Computed change in volume per atom, maximum atomic spin moment, distance to the site's neighbours and maximum gap near the Fermi level of point defects in crystals that contain nitrogen

The table lists 12 point defects in crystals that contain nitrogen. For each, it gives the change in volume per atom, maximum atomic spin moment, distance to the site's neighbours and maximum gap near the Fermi level. The values were calculated with r2SCAN+rVV10 in the unnamed code.

| crystal | crystal structure | defect | change in volume (%) | max. spin moment of an atom (μB) | mean distance to neighbours (Å) | max. gap near the Fermi level (eV) |
|---|---|---|---|---|---|---|
| Si3N4 | P31c | In-doped, cell of 28 atoms | 4.9 | 0.22 | 2.04 | 4.3 |
| Hf3N4 | I-43d | Cr-doped, cell of 28 atoms | -0.7 | 2.03 | 2.29 | 0.5 |
| Si2Ge3SnN8 | Pm | C-doped, cell of 28 atoms | 1.3 | 0.44 | 1.89 | 1.3 |
| HgCN2 | P2_1/c | Au-doped, cell of 32 atoms | 0.3 | 0.17 | 1.98 | 2.0 |
| InAlN2 | Cm | 16.7% Cd | 3.5 | 0.21 | 2.23 | 0.9 |
| SiN2 | Pa-3 | Bi-doped, cell of 48 atoms | 4.8 | 0.15 | 2.19 | 2.1 |
| GaN | zinc blende | Pt-doped, cell of 54 atoms | 0.9 | 1.13 | 2.10 | 0.7 |
| Li2MnN2 | P-3m1 | C-doped, cell of 45 atoms | 0.7 | 2.67 | 2.01 | 0.6 |
| AlN | zinc blende | Ni-doped, cell of 54 atoms | 0.2 | 1.74 | 1.94 | 1.7 |
| AlGa2In3N6 | P3m1 | Fe-doped, cell of 36 atoms | 0.2 | 3.59 | 2.01 | 0.4 |
| ZnCN2 | I-42d | Se-doped, cell of 32 atoms | 5.1 | 0.17 | 1.92 | 1.3 |
| BN | P-6m2 | 12.5% C | 1.8 | 0.22 | 1.49 | 2.9 |

We saw a tendency in the table. Where the maximum atomic spin moment was larger, the maximum gap near the Fermi level was mostly smaller. In-doped Si3N4 went against this. Its maximum atomic spin moment was larger than that of Au-doped HgCN2 (0.22 μB against 0.17 μB). Yet its maximum gap near the Fermi level was larger: 4.3 eV against 2.0 eV.